**Minimum direct gaps of crystals that contain lead**

The table that follows gathers 21 crystals that contain lead together with their minimum direct gaps. The values are not measured but calculated, with PW91 as implemented in VASP. The atomic positions and cell shapes are those obtained by an earlier relaxation with PBEsol. The mean atomic mass is derived from the formula of each crystal and not from the calculations.

| crystal | structure | mean atomic mass (u) | minimum direct gap (eV) |
|---|---|---|---|
| Sr2ZrPbO6 | Amm2 | 57.0 | 1.4 |
| Ti3SnPb2O9 | P4/mmm | 54.7 | 1.3 |
| ZrTiPb2O6 | P4mm | 64.9 | 2.9 |
| CaPbF4 | R-3m | 53.9 | 4.9 |
| NbAlPb2O6 | P4/mmm | 63.0 | 0.8 |
| SrHf2PbS6 | Amm2 | 84.4 | 1.0 |
| PbHF | half-Heusler | 75.7 | 3.0 |
| Sr2HfPbO6 | P4/mmm | 65.7 | 1.5 |
| CdPb2SeS2 | P-3m1 | 111.7 | 0.7 |
| SrHf2PbO6 | Amm2 | 74.8 | 3.6 |
| Ge4PbTe3Se2 | Cm | 103.8 | 0.3 |
| Ti2SnPb3O9 | P4/mmm | 65.3 | 1.7 |
| Pb3TeSeS | P3m1 | 143.4 | 0.4 |
| HfAl2PbO6 | R32 | 53.6 | 3.1 |
| SnPb4TeSe4 | R3m | 139.1 | 0.2 |
| Hf3SnPb2O9 | P4/mmm | 80.8 | 2.2 |
| Hf2SnPb3O9 | P4/mmm | 82.8 | 2.5 |
| PbSO4 | Pmn2_1 | 50.5 | 4.3 |
| SrHf2PbSe6 | Amm2 | 112.6 | 0.5 |
| CsRbPb2Cl6 | P4/mmm | 84.5 | 1.9 |
| Cs2Pb2BrCl5 | Cmmm | 93.7 | 2.0 |

The minimum direct gap ranges from 0.2 eV for SnPb4TeSe4 to 4.9 eV for CaPbF4. By and large, minimum direct gap and mean atomic mass run against each other in this table.

I note an exception in PbHF and Ti3SnPb2O9. Although PbHF has a larger minimum direct gap (3.0 eV) than Ti3SnPb2O9 (1.3 eV), its mean atomic mass of 75.7 u is higher than the 54.7 u found for Ti3SnPb2O9. I find another exception in Hf2SnPb3O9 and NbAlPb2O6. With a minimum direct gap of 2.5 eV, Hf2SnPb3O9 exceeds NbAlPb2O6 (0.8 eV), but the mean atomic mass of Hf2SnPb3O9, 82.8 u, is higher than the 63.0 u found for NbAlPb2O6. Along SrHf2PbO6 3.6 eV, SrHf2PbS6 1.0 eV, SrHf2PbSe6 0.5 eV, with one element replaced by the next one down its group each time, the minimum direct gap decreases without interruption. Among the crystals that contain selenium, of which there are 5, the minimum direct gap averages 0.4 eV, while among the rest it averages 2.4 eV.